For 14 crystals of space group P3m1 that contain ruthenium, we calculated the density, lattice parameter a and Drude plasma energy with PBE as implemented in VASP 6.6.1.

```
crystal   density (g/cm³)  a (Å)  Drude plasma energy (eV)
HfTiRuN3             9.84  3.202                       4.3
NbRuCN               8.46  2.962                       4.2
RuMo                11.01  2.766                       6.2
CuAgIrRu            13.20  2.740                       6.0
NiPtRu2             13.84  2.724                       6.1
NiIrRu2             14.07  2.707                       6.5
NiRhRu2             11.39  2.700                       6.3
NiIrRu              14.68  2.681                       6.9
NiRhRu              11.12  2.664                       6.9
CoNiRu2             10.57  2.660                       5.7
NiRu                10.58  2.659                       5.4
CoRu                10.70  2.649                       5.8
NiCuRu               9.94  2.614                       5.9
CoNiRu              10.04  2.592                       6.2
```

- There is a tendency for the Drude plasma energy to be higher where the density is higher.
- NiPtRu2 and NiRhRu run against this tendency. NiPtRu2 has the higher density of the two (13.84 g/cm³ against 11.12 g/cm³), yet its Drude plasma energy is lower (6.1 eV against 6.9 eV).
- A similar density does not guarantee a similar Drude plasma energy. HfTiRuN3 and NiCuRu have a density of 9.84 g/cm³ and 9.94 g/cm³ but a Drude plasma energy of 4.3 eV and 5.9 eV.